Point defects in crystals that contain platinum: maximum gap near the Fermi level and change in volume per atom

Below are the maximum gap near the Fermi level and change in volume per atom of 19 point defects in crystals that contain platinum. All values come from calculations with PBEsol in VASP 6.6.1.

| crystal | crystal structure | defect | max. gap near the Fermi level (eV) | change in volume (%) |
|---|---|---|---|---|
| K2PtH4 | I4/mmm | Rb-doped, cell of 28 atoms | 2.6 | 1.783 |
| Cs2PtF6 | P-3m1 | 16.7% Sr | 2.1 | -1.876 |
| Ca6PtO8 | Fm-3m | F-doped, cell of 60 atoms | 1.8 | 0.095 |
| K2PtCl6 | Fm-3m | Rb-doped, cell of 36 atoms | 1.7 | 0.677 |
| Rb2PtCl4 | P4/mmm | Pd-doped, cell of 28 atoms | 1.5 | 0.097 |
| Rb2Pt3S4 | Fmmm | Cs-doped, cell of 36 atoms | 1.4 | 1.002 |
| HfPtSi | half-Heusler | 12.5% Co | 1.2 | -1.757 |
| Mg2Pt3O8 | R-3m | Bi-doped, cell of 26 atoms | 1.2 | 5.343 |
| ZrPtGe | half-Heusler | Co-doped, cell of 24 atoms | 1.1 | -1.711 |
| La2Pt2O7 | Fd-3m | Sc-doped, cell of 44 atoms | 0.9 | -2.264 |
| Cs2PtC2 | P-3m1 | Rh-doped, cell of 30 atoms | 0.8 | 0.454 |
| Sr4PtO6 | R-3c | Fe-doped, cell of 44 atoms | 0.7 | -1.012 |
| Hf2NiPtGe2 | R3m | Ga-doped, cell of 24 atoms | 0.7 | 0.162 |
| PtSnS | P2_13 | 12.5% I | 0.5 | 3.515 |
| Pt4SbP7 | R3 | 7.14% Sn | 0.4 | 2.683 |
| K2PtI6 | P4/mnc | Te-doped, cell of 36 atoms | 0.3 | -0.058 |
| LiPt2S3 | R-3m | 25% Co | 0.2 | -2.447 |
| PtS | P4_2/mmc | Fe-doped, cell of 32 atoms | 0.2 | -0.541 |
| Rb2PtI6 | Fm-3m | Cl-doped, cell of 36 atoms | 0.2 | -0.847 |

No clear link between the change in volume per atom and the maximum gap near the Fermi level appears among these crystals.